Volume per atom and effective hole mass were calculated for 12 crystals that contain magnesium with PBE in VASP 6.6.1 and are collected below.

```
crystal             volume per atom (Å³)  hole mass (mₑ)
Ca2Mg4Bi3Sb (Cm)                    30.2             0.1
MgZn4Se5 (R3m)                      24.2             0.3
Mg2Cd2Te3Se (Pmm2)                  33.5             0.3
MgZnSeS (Pmm2)                      23.4             0.4
Mg4Te2SeS (R3m)                     29.4             0.5
Mg3CdTe3S (Pmm2)                    31.6             0.6
Y2Mg3P4 (P-43m)                     27.0             0.6
KMg4AsO3 (P-6m2)                    18.1             0.8
Mg2ZnCdO4 (Cm)                      13.4             0.8
Mg5ZnO6 (Cmmm)                       9.7             0.9
MgZnSiGeN4 (P1)                     11.3             1.3
Mg3ZnGe4O12 (C2)                    11.4             2.1
```

Crystals with a larger volume per atom mostly have a smaller effective hole mass. Mg3CdTe3S and MgZn4Se5 go against the trend. Volume per atom: 31.6 Å³ and 24.2 Å³. Effective hole mass: 0.6 mₑ and 0.3 mₑ, so the effective hole mass of Mg3CdTe3S is larger. 4 crystals contain oxygen. Their mean effective hole mass is 1.2 mₑ, against 0.5 mₑ for the rest.